### Results for crystals that contain magnesium: formation energy and transverse speed of sound

For 12 crystals that contain magnesium, the formation energy and transverse speed of sound were calculated with PET-MAD-S 1.6 in UPET. The values are collected in the following table.

```
crystal             formation energy (eV/atom)  transverse speed of sound (km/s)
Mg3Al2S6 (Pnnm)                         -1.502                              3.34
MgHgTeSe (Pmm2)                         -0.733                              1.38
Mg10GaTl (C2)                           -0.022                              2.31
MgCu4S5 (I-4)                           -0.516                              2.05
Mg5HgTe4Se2 (P3m1)                      -1.042                              1.74
Mg2CdAg3 (P-3m1)                        -0.171                              1.89
MgZnSe2 (R-3m)                          -0.983                              2.46
CaMgS2 (P4/mmm)                         -2.024                              4.22
Mg5Te4S (R3m)                           -1.158                              1.98
Mg5AlIn (C2/m)                          -0.064                              2.93
Mg3Zn5Te8 (Pmm2)                        -0.766                              1.94
Mg4Al3In (R-3m)                          0.017                              3.02
```

The values in the table reveal no clear connection between transverse speed of sound and formation energy.